Listed here are 7 crystals of space group Pa-3 together with their minimum optical phonon frequency, volume per atom and maximum zone-centre phonon frequency without LO shift. All values were obtained from PBE calculations carried out in GPAW.

| crystal | min. optical phonon at Γ (cm⁻¹) | volume per atom (Å³) | max. phonon at Γ, no LO shift (cm⁻¹) |
|---|---|---|---|
| ZnS2 | 70.7 | 17.928 | 479.77 |
| RuSe2 | 131.2 | 17.960 | 267.46 |
| PtAs2 | 97.2 | 18.560 | 270.87 |
| PdAs2 | 87.3 | 18.715 | 250.05 |
| IrSe2 | 28.9 | 18.798 | 225.90 |
| PdSb2 | 58.9 | 23.524 | 181.49 |
| BaSb2 | -27.2 | 46.872 | 199.08 |

In most cases, a crystal with a larger volume per atom than another has the lower maximum zone-centre phonon frequency without LO shift of the two. Against this tendency, the maximum zone-centre phonon frequency without LO shift of PtAs2 is higher than that of RuSe2, 270.87 cm⁻¹ as opposed to 267.46 cm⁻¹, even though PtAs2 has the larger volume per atom of the two (18.560 Å³ as opposed to 17.960 Å³). Among these crystals, BaSb2 shows the largest volume per atom (46.872 Å³), while ZnS2 shows the smallest (17.928 Å³). In the table of phonon frequencies, a negative value denotes an imaginary frequency, which indicates that the structure is not stable in this form.